For 6 crystals of space group C2/m that contain chlorine, the table gives band gaps. The values come from PBE+D3 calculations run in VASP 6.6.1. The structures used here had earlier been relaxed with PBE+D3(BJ). The mean atomic mass is not a calculated result. It follows from the formula.

```
crystal   mean atomic mass (u)  band gap (eV)
CaMg3Cl8                    33           5.27
CaMgCl4                     34           5.06
AlCl3                       33           5.09
Mg2ZnCl6                    36           4.59
Ca3MgCl8                    36           4.90
MgCdCl4                     46           3.93
```

The band gap is largest for CaMg3Cl8 and smallest for MgCdCl4, at 5.27 eV and 3.93 eV respectively. Crystals with a larger band gap mostly have a lower mean atomic mass. Split by whether they contain calcium, the crystals differ in mean band gap: 5.08 eV for those 3, 4.54 eV for the others.